## Computed elastic constant C44 and maximum zone-centre phonon frequency without LO shift for a set of crystals that contain tin

This section turns to 6 crystals that contain tin, whose elastic constant C44 and maximum zone-centre phonon frequency without LO shift were computed with r2SCAN as implemented in the unnamed plane-wave code and are listed in the table that follows.

| crystal | structure | C44 (GPa) | max. phonon at Γ, no LO shift (cm⁻¹) |
|---|---|---|---|
| Sn3N4 | P31c | 46 | 772.6 |
| LiCo2Sn | Heusler | 103 | 431.6 |
| Hf3Sn3N8 | P-6 | 34 | 804.7 |
| NiCuAgSn | F-43m | 67 | 183.5 |
| Ba3Sn2O7 | I4/mmm | 56 | 658.0 |
| PdSnH6 | R-3 | 20 | 1661.9 |

Broadly speaking, the maximum zone-centre phonon frequency without LO shift falls as the elastic constant C44 rises in this set, so that crystals with a higher elastic constant C44 mostly show a lower maximum zone-centre phonon frequency without LO shift. LiCo2Sn runs against this tendency: its elastic constant C44 of 103 GPa is higher than that of NiCuAgSn (67 GPa), yet its maximum zone-centre phonon frequency without LO shift, 431.6 cm⁻¹, is higher than the 183.5 cm⁻¹ found for NiCuAgSn. The highest elastic constant C44 in the table is found for LiCo2Sn, namely 103 GPa, and the lowest for PdSnH6, namely 20 GPa.